Listed below are 8 crystals of three elements. For each, the density and Debye temperature were obtained by calculation with revPBE+D3 in SIESTA.

| crystal | structure | density (g/cm³) | elastic Debye temperature (K) |
|---|---|---|---|
| Cd3SeS2 | Imm2 | 5.05 | 175 |
| GaIn2As3 | I-4m2 | 5.28 | 254 |
| Zn2CdTe3 | C222_1 | 5.59 | 180 |
| Na9SbP2 | Immm | 2.36 | 265 |
| Sr2CaO3 | P-3m1 | 4.51 | 486 |
| GaIn2Sb3 | I-4m2 | 5.43 | 210 |
| MgSiN2 | I-42d | 3.11 | 850 |
| MgSiAs2 | I-42d | 3.57 | 312 |

The Debye temperature and the density tend to move in opposite directions across the table. A counterexample is provided by Sr2CaO3 and Na9SbP2. The Debye temperature is 486 K for Sr2CaO3 and 265 K for Na9SbP2, so that of Sr2CaO3 is higher. The density is 4.51 g/cm³ for Sr2CaO3 and 2.36 g/cm³ for Na9SbP2, so that of Sr2CaO3 is higher. The Debye temperature ranges from 175 K for Cd3SeS2 to 850 K for MgSiN2.